## Comparing density of states near the Fermi level, Fermi velocity and mean nearest-neighbour distance across crystals that contain gold

Below are 14 crystals that contain gold. Their density of states near the Fermi level, Fermi velocity and mean nearest-neighbour distance come from calculations with PBE+D3(BJ) in CP2K.

| crystal | DOS within 0.2 eV of the Fermi level (states/eV per atom) | mean Fermi velocity (×10⁵ m/s) | mean nearest-neighbour distance (Å) |
|---|---|---|---|
| InAuO2 (P4mm) | 0.64 | 2.25 | 2.2248 |
| TlAuO2 (R-3m) | 0.34 | 3.30 | 2.4080 |
| CuAu2 (P-3m1) | 0.29 | 11.27 | 2.6575 |
| CuAu (P4/mmm) | 0.31 | 10.53 | 2.6852 |
| ZnAu (CsCl type) | 0.24 | 14.48 | 2.7191 |
| AgAu2Sn (P-6m2) | 0.47 | 7.83 | 2.7531 |
| AgAu2Sb (P-6m2) | 0.45 | 8.18 | 2.7771 |
| AgAu2Bi (P-6m2) | 0.42 | 8.52 | 2.7804 |
| AuSn (NiAs type) | 0.32 | 11.37 | 2.8394 |
| AgAu (P4/mmm) | 0.26 | 12.64 | 2.8525 |
| In2Au (antifluorite) | 0.35 | 11.48 | 2.8529 |
| InAgAu2 (F-43m) | 0.27 | 13.19 | 2.8656 |
| InAu (P4/mmm) | 0.26 | 13.14 | 2.9179 |
| AgAu2Bi (F-43m) | 0.39 | 10.06 | 2.9697 |

In most cases, a higher density of states near the Fermi level goes with a lower Fermi velocity. There may be exceptions. The trend does not hold for AgAu2Bi (P-6m2) and TlAuO2. AgAu2Bi (P-6m2) has a density of states near the Fermi level of 0.42 states/eV per atom and TlAuO2 one of 0.34 states/eV per atom. Still, the Fermi velocity of AgAu2Bi (P-6m2) is higher: 8.52 ×10⁵ m/s against 3.30 ×10⁵ m/s. ZnAu has the highest Fermi velocity in the table, at 14.48 ×10⁵ m/s. InAuO2 has the lowest Fermi velocity, at 2.25 ×10⁵ m/s.